Calculated maximum shift of a host atom and outward shift of the neighbours for point defects in crystals that contain nitrogen

Here are the maximum shift of a host atom and outward shift of the neighbours I got for 9 point defects in crystals that contain nitrogen. All values were calculated in VASP 6.6.1 with LDA.

<table>
<tr><th>crystal</th><th>crystal structure</th><th>defect</th><th>max. shift of a host atom (Å)</th><th>mean outward shift of neighbours (Å)</th></tr>
<tr><td>Si9Ge3N16</td><td>P1</td><td>N vacancy (site 6 of 16), cell of 27 atoms</td><td>0.379</td><td>-0.1</td></tr>
<tr><td>Lu3In2N5</td><td>C2/m</td><td>N vacancy (site 3 of 3), cell of 29 atoms</td><td>0.127</td><td>0.0</td></tr>
<tr><td>Si3N4</td><td>P31c</td><td>Si vacancy (site 1 of 2), cell of 27 atoms</td><td>1.070</td><td>0.5</td></tr>
<tr><td>ZrHfCN</td><td>R3m</td><td>C-on-N antisite, cell of 28 atoms</td><td>0.011</td><td>0.0</td></tr>
<tr><td>Sc2AlN3</td><td>C2/m</td><td>N vacancy (next to 6 Sc), cell of 35 atoms</td><td>0.065</td><td>0.1</td></tr>
<tr><td>AlGaPN</td><td>P3m1</td><td>N vacancy (next to 4 Al), −1% biaxial strain in the (0001) plane, cell of 31 atoms</td><td>0.225</td><td>0.0</td></tr>
<tr><td>B2PN</td><td>R3m</td><td>B vacancy (next to 3 N and 1 P), cell of 27 atoms</td><td>0.384</td><td>0.2</td></tr>
<tr><td>TaNbVN3</td><td>P3m1</td><td>Nb-on-V antisite, cell of 24 atoms</td><td>0.046</td><td>0.0</td></tr>
<tr><td>In6SbAs3N2</td><td>P3m1</td><td>As vacancy (site 3 of 3), cell of 35 atoms</td><td>0.661</td><td>-0.5</td></tr>
</table>

I could not see any clear link between the maximum shift of a host atom and the outward shift of the neighbours in these results. The maximum shift of a host atom ranged from 0.011 Å for the C-on-N antisite in ZrHfCN up to 1.070 Å for the Si vacancy in Si3N4.